The table lists 14 films that contain nickel together with their work function and density of states near the Fermi level, calculated with r2SCAN in VASP. The structures used here are those obtained earlier by relaxation with PBEsol.

| crystal | crystal structure | film | work function (eV) | DOS within 0.2 eV of the Fermi level (states/eV per atom) |
|---|---|---|---|---|
| CoNi6(100) | C2/m | 14.9 Å | 4.6 | 1.094 |
| TlNi2TeS(101) | – | 7 Å, Te at the surface | 4.4 | 0.971 |
| Fe2Ni5(100) | C2/m | 10.0 Å | 4.6 | 0.924 |
| ZrTiNiSi3(010) | Amm2 | 3.7 Å | 4.2 | 0.915 |
| FeNi2Pt(110) | Pmmm | 6.3 Å | 5.1 | 0.785 |
| NiS(001) | rock salt | 14.0 Å | 5.3 | 0.765 |
| Ni3SeS2(001) | – | 14 Å, Se at the surface | 4.7 | 0.714 |
| TiAlNiRu(110) | P4mm | 4.3 Å | 4.6 | 0.708 |
| TiNiSi2(100) | Pmn2_1 | 5.7 Å | 4.5 | 0.682 |
| Al3CoNi2(10-10) | P-3m1 | 10.5 Å | 4.5 | 0.631 |
| NiRuGe4(11-20) | R-3m | 8.1 Å | 4.6 | 0.498 |
| Ni3IrSi4(001) | – | 9 Å, Ir at the surface | 4.9 | 0.393 |
| NiPdSi2(001) | P2_1/m | 11.7 Å | 4.6 | 0.383 |
| Ni2SiGe(100) | P2_1 | 13.7 Å | 4.7 | 0.370 |

With respect to the density of states near the Fermi level, the extremes are CoNi6(100) at 1.094 states/eV per atom and Ni2SiGe(100) at 0.370 states/eV per atom. Within this table, the work function and the density of states near the Fermi level show no clear relation. Averaged over the 5 crystals that contain silicon, the density of states near the Fermi level is 0.549 states/eV per atom, compared with 0.788 states/eV per atom for the others.